**Elastic constant C44, longitudinal speed of sound and bulk modulus of crystals of space group I4_1/amd**

Below you'll find 6 crystals of space group I4_1/amd with their elastic constant C44, longitudinal speed of sound and bulk modulus. These are calculated values. The method was PBEsol, run in VASP.

```
crystal  C44 (GPa)  longitudinal speed of sound (km/s)  bulk modulus (GPa)
AuF           11.3                               1.957                  26
SrCrO4        24.4                               5.061                  66
TiSiS4        51.2                               7.164                  93
YInN2        112.1                               6.481                 169
YScN2        134.0                               8.399                 187
CrB          242.4                              10.050                 322
```

The elastic constant C44 ranges from 11.3 GPa for AuF to 242.4 GPa for CrB. The order by elastic constant C44 and the order by bulk modulus are identical, without exception.